The following table lists 13 crystals that contain nitrogen together with their minimum direct gaps, values that were obtained from HSE06@PBE calculations carried out in GPAW 26.7.0. The geometries were not relaxed anew here, but taken from an earlier relaxation with LDA. It should be kept in mind that the mean atomic mass is determined by the formula and is not an outcome of the calculations.

\begin{tabular}{lrrr}
\hline
crystal & structure & mean atomic mass (u) & minimum direct gap (eV) \\
\hline
NaNO3 & R-3c & 17 & 5.64 \\
Si3N4 & Fd-3m & 20 & 4.86 \\
P3N5 & Imm2 & 20 & 4.78 \\
Zn4Si3GeN8 & P-4 & 33 & 4.65 \\
GaAlN2 & Pmc2\_1 & 31 & 4.56 \\
Zn2SiGeN4 & P2\_1 & 36 & 4.36 \\
Ge3N4 & P31c & 39 & 4.03 \\
Ge3N4 & Fd-3m & 39 & 3.49 \\
Li3N & P6\_3/mmc & 9 & 3.35 \\
AgNO3 & R-3c & 34 & 3.22 \\
Zr2SN2 & P6\_3/mmc & 49 & 2.79 \\
GaInN2 & Pmn2\_1 & 53 & 1.64 \\
Os2P2NF & Pc & 79 & 1.15 \\
\hline
\end{tabular}

Within this set, NaNO3 has the largest minimum direct gap, at 5.64 eV, whereas Os2P2NF has the smallest minimum direct gap, at 1.15 eV. In most cases, a crystal whose minimum direct gap is larger than that of another has the lower mean atomic mass of the two, though some pairs depart from this pattern. An exception can be seen in Zn4Si3GeN8 compared with Li3N, since Zn4Si3GeN8 has a larger minimum direct gap (4.65 eV as opposed to 3.35 eV) but a higher mean atomic mass (33 u as opposed to 9 u). The 3 crystals that contain silicon have a mean minimum direct gap of 4.62 eV, while the remaining ones have a mean of 3.46 eV.